Table: maximum atomic spin moment, density of states near the Fermi level and mean nearest-neighbour distance of sheets that contain vanadium

Entries: 6 sheets that contain vanadium. Columns: maximum atomic spin moment, density of states near the Fermi level and mean nearest-neighbour distance, as calculated with vdW-DF-cx in SIESTA.

```
crystal          form  max. spin moment of an atom (μB)  DOS within 0.2 eV of the Fermi level (states/eV per atom)  mean nearest-neighbour distance (Å)
V2FeO6   single layer                             3.126                                                       0.71                               1.9134
VPt2Se6  single layer                             1.417                                                       0.60                               2.5390
VPt2Te6  single layer                             1.870                                                       0.57                               2.7153
VMoSe4   single layer                             0.637                                                       0.55                               2.5174
VPt2S6   single layer                             1.116                                                       0.41                               2.3947
VSnS4        2 layers                             0.748                                                       0.38                               2.3944
```

V2FeO6 has the highest density of states near the Fermi level (0.71 states/eV per atom), VSnS4 the lowest (0.38 states/eV per atom). Where the maximum atomic spin moment is larger, the density of states near the Fermi level is higher in most cases. VPt2Te6 and VPt2Se6 run against this: VPt2Te6 has the larger maximum atomic spin moment (1.870 μB against 1.417 μB), yet its density of states near the Fermi level is lower, 0.57 states/eV per atom against 0.60 states/eV per atom.